Calculated lattice thermal conductivity at 300 K, linear thermal expansion coefficient at 300 K, effective hole mass and Debye temperature for crystals with the rock-salt structure

We ran PBEsol calculations in VASP for 8 crystals with the rock-salt structure. The table gives the resulting lattice thermal conductivity at 300 K, linear thermal expansion coefficient at 300 K, effective hole mass and Debye temperature for each of them.

```
crystal,lattice thermal conductivity at 300 K (W/(m K)),linear thermal expansion at 300 K (×10⁻⁶/K),hole mass (mₑ),elastic Debye temperature (K)
CaTe,10.2,16,0.30,250
CaSe,15.0,15,0.38,335
SrO,12.3,13,0.81,441
CaS,27.1,13,0.47,463
ZnO,9.6,14,0.76,494
MgS,18.3,15,0.48,575
CaO,26.2,12,0.82,668
MgO,56.4,11,0.84,930
```

Looking at the effective hole mass column, the values range from 0.30 mₑ for CaTe up to 0.84 mₑ for MgO. The linear thermal expansion coefficient at 300 K and the effective hole mass tend to move in opposite directions: where the linear thermal expansion coefficient at 300 K is larger, the effective hole mass is usually smaller. An exception: ZnO has a linear thermal expansion coefficient at 300 K of 14 ×10⁻⁶/K and CaS one of 13 ×10⁻⁶/K, so the linear thermal expansion coefficient at 300 K of ZnO is larger. Even so, the effective hole mass of ZnO (0.76 mₑ) is larger than that of CaS (0.47 mₑ). If you take only the 4 crystals that contain oxygen, the mean effective hole mass is 0.81 mₑ, compared with 0.41 mₑ for the rest.